In this example, UPET 0.3.1 and PET-OMAD-S were used to calculate the elastic constant C11 and heat capacity at 300 K for 10 crystals of space group P-43m, and the results are collected in the table below. The column with the mean atomic mass is worked out from the formula and is not an output of the calculations.

| crystal | mean atomic mass (u) | C11 (GPa) | isobaric heat capacity at 300 K (J/(K·mol of atoms)) |
|---|---|---|---|
| Ga4SbP3 | 62 | 107 | 22.61 |
| Al3InAs4 | 62 | 91 | 22.67 |
| Zn4TeSe3 | 78 | 80 | 23.92 |
| Ga3InSb4 | 101 | 70 | 24.03 |
| Al4Sb3As | 69 | 82 | 22.68 |
| In4Sb3P | 107 | 64 | 23.95 |
| Cu3AsSe4 | 73 | 86 | 24.02 |
| In4BiP3 | 95 | 74 | 23.33 |
| NbCu3Te4 | 99 | 60 | 24.13 |
| B4SbP3 | 32 | 252 | 16.20 |

As a general pattern, the elastic constant C11 tends to be lower where the heat capacity at 300 K is higher. Some crystals may not follow it. Not every pair follows it. Compare Cu3AsSe4 and In4BiP3: the heat capacity at 300 K of Cu3AsSe4 is 24.02 J/(K·mol of atoms), that of In4BiP3 is 23.33 J/(K·mol of atoms), but for the elastic constant C11 we find 86 GPa for Cu3AsSe4 and 74 GPa for In4BiP3, so the elastic constant C11 of Cu3AsSe4 is higher. The highest heat capacity at 300 K belongs to NbCu3Te4, at 24.13 J/(K·mol of atoms). At the other end sits B4SbP3, whose heat capacity at 300 K of 16.20 J/(K·mol of atoms) is the lowest in the table.